# Computed formation energy, density and volume per atom for crystals of space group Cm

For 13 crystals of space group Cm, the formation energy, density and volume per atom come from calculations with PBE+D3(BJ) in the unnamed code. The table collects them. Unlike the other columns, the mean atomic mass was not calculated. It is taken from the formula.

| crystal | formation energy (eV/atom) | density (g/cm³) | mean atomic mass (u) | volume per atom (Å³) |
|---|---|---|---|---|
| W3MoS2O6 | -1.62 | 8.38 | 67.30 | 13.34 |
| Ta2PtP3F3 | -1.17 | 8.12 | 78.54 | 16.06 |
| Ta2PdP3F3 | -1.13 | 7.15 | 68.69 | 15.96 |
| Ta2NiP3F3 | -1.11 | 6.57 | 63.39 | 16.03 |
| Hf2Sn2Se3S5 | -1.02 | 5.83 | 82.63 | 23.52 |
| TaNbWSe5S | -0.81 | 8.05 | 98.29 | 20.27 |
| V2W2Te3S5 | -0.66 | 7.26 | 84.39 | 19.31 |
| In6Se5S | -0.50 | 5.36 | 92.99 | 28.79 |
| Ga2In2TeSe3 | -0.44 | 5.40 | 91.70 | 28.20 |
| Ga3In3Te4Se2 | -0.34 | 5.46 | 101.83 | 30.99 |
| Bi5SbTe8Se | -0.23 | 7.67 | 151.10 | 32.72 |
| As4SeS5 | -0.20 | 4.28 | 53.90 | 20.89 |
| BiSb3Te5S | -0.12 | 6.77 | 124.43 | 30.54 |

Crystals with a larger volume per atom mostly have a higher formation energy as well. In6Se5S and As4SeS5 break the tendency. With 28.79 Å³, In6Se5S has a larger volume per atom than As4SeS5, which has 20.89 Å³. Yet the formation energy of In6Se5S, -0.50 eV/atom, is lower than that of As4SeS5, -0.20 eV/atom.

The mean formation energy is -0.36 eV/atom for the 5 crystals that contain tellurium, and -0.95 eV/atom for the others. The highest formation energy belongs to BiSb3Te5S, at -0.12 eV/atom. The lowest belongs to W3MoS2O6, at -1.62 eV/atom.